## Calculated formation energy and lattice parameter a of crystals of space group I4/mcm that contain platinum

Below are 8 crystals of space group I4/mcm that contain platinum with their formation energy and lattice parameter a, each calculated with PET-OMat-S using UPET.

| crystal | formation energy (eV/atom) | a (Å) |
|---|---|---|
| CuPt2 | 0.081 | 6.143 |
| Tl2Pt | -0.070 | 7.053 |
| PtPb2 | -0.152 | 7.114 |
| In2Pt | -0.387 | 6.716 |
| GaPt3 | -0.444 | 5.550 |
| AlPt3 | -0.701 | 5.530 |
| Al2Pt | -0.715 | 6.087 |
| Y5Pt2Bi | -0.935 | 7.804 |

Sorting the crystals by lattice parameter a does not put them in any recognizable order of formation energy. A similar lattice parameter a does not mean a similar formation energy. For CuPt2 and Al2Pt the lattice parameter a is 6.143 Å and 6.087 Å, but the formation energy is 0.081 eV/atom and -0.715 eV/atom. In this table, Y5Pt2Bi has the largest lattice parameter a, at 7.804 Å, and AlPt3 the smallest, at 5.530 Å.